UPET was used to calculate Debye temperature, Poisson's ratio and maximum zone-centre phonon frequency without LO shift at the PET-OMAD-S level for 16 crystals of three elements, and the table reports the values obtained.

| crystal | structure | elastic Debye temperature (K) | Poisson's ratio | max. phonon at Γ, no LO shift (cm⁻¹) |
|---|---|---|---|---|
| Y2InN3 | I4/mmm | 540 | 0.2312 | 556 |
| CoRuSi2 | P4/mmm | 523 | 0.3206 | 472 |
| VWC2 | P-6m2 | 516 | 0.3171 | 781 |
| Nb3CN | R3m | 441 | 0.3516 | 622 |
| Zr4AlIn | P-6m2 | 316 | 0.3002 | 276 |
| ZrSnS4 | Imma | 298 | 0.2325 | 328 |
| NbCu3S4 | P-43m | 298 | 0.2526 | 422 |
| Si4GeSn3 | Cmm2 | 290 | 0.2957 | 430 |
| CaAl2Ga2 | P-3m1 | 261 | 0.3402 | 258 |
| BaWO4 | I4_1/a | 255 | 0.3212 | 910 |
| AlCuTe2 | R-3m | 253 | 0.3260 | 245 |
| Cu2AgSn | Pmn2_1 | 248 | 0.3620 | 193 |
| YPdBi | half-Heusler | 242 | 0.2861 | 162 |
| K2AuP | Cmcm | 164 | 0.2956 | 316 |
| KHgS | C2/m | 150 | 0.3456 | 211 |
| InAgSn | P3m1 | 140 | 0.4082 | 138 |

The data show a tendency for a higher maximum zone-centre phonon frequency without LO shift to go with a higher Debye temperature. Compare BaWO4 (maximum zone-centre phonon frequency without LO shift 910 cm⁻¹, Debye temperature 255 K) with Zr4AlIn (maximum zone-centre phonon frequency without LO shift 276 cm⁻¹, Debye temperature 316 K). Here the crystal with the higher maximum zone-centre phonon frequency without LO shift has the lower Debye temperature. Of all entries, BaWO4 has the highest maximum zone-centre phonon frequency without LO shift, 910 cm⁻¹, and InAgSn the lowest, 138 cm⁻¹.